For 14 lithium-doped crystals that contain sulfur, the table gives the maximum gap near the Fermi level, distance to the site's neighbours and change in volume per atom as calculated with PBEsol in the unnamed code.

| crystal | crystal structure | defect | max. gap near the Fermi level (eV) | mean distance to neighbours (Å) | change in volume (%) |
|---|---|---|---|---|---|
| Mg2Zn3S5 | R3m | Li-doped, cell of 40 atoms | 2.309 | 2.35 | -0.9 |
| PtS | P4_2/mmc | Li-doped, cell of 32 atoms | 0.658 | 2.36 | 0.2 |
| Zn2SeS | P3m1 | Li-doped, cell of 36 atoms | 1.656 | 2.41 | -0.2 |
| Zn2CdHgSe2S2 | Pm | Li-doped, cell of 32 atoms | 0.709 | 2.42 | -2.2 |
| Mg3Zn3SeS5 | P3m1 | Li-doped, cell of 36 atoms | 1.993 | 2.45 | -0.1 |
| MgCdSeS | P3m1 | Li-doped, cell of 36 atoms | 1.814 | 2.48 | -0.9 |
| MgZn4Se4S | R3m | Li-doped, cell of 30 atoms | 1.604 | 2.48 | 0.3 |
| Cd5HgSe5S | R3 | Li-doped, cell of 24 atoms | 0.550 | 2.51 | -1.9 |
| MgZn5Te3S3 | Pm | Li-doped, cell of 24 atoms | 0.712 | 2.53 | -0.9 |
| Zn6Te3SeS2 | P31m | Li-doped, cell of 36 atoms | 0.606 | 2.55 | -0.3 |
| SnS2 | Fd-3m | Li-doped, cell of 24 atoms | 0.752 | 2.62 | -1.7 |
| Pb7Te2S5 | C2/m | Li-doped, cell of 28 atoms | 0.269 | 2.93 | -2.2 |
| Pb3Se2S | Immm | Li-doped, cell of 30 atoms | 0.313 | 2.94 | -2.6 |
| Pb6Te2Se3S | P3m1 | Li-doped, cell of 36 atoms | 0.500 | 2.96 | -1.9 |

The distance to the site's neighbours and the maximum gap near the Fermi level mostly move in opposite directions: crystals with a larger distance to the site's neighbours usually show a smaller maximum gap near the Fermi level. Compare Li-doped MgCdSeS and Li-doped PtS: the first has the larger distance to the site's neighbours, 2.48 Å against 2.36 Å, but its maximum gap near the Fermi level is larger, 1.814 eV against 0.658 eV.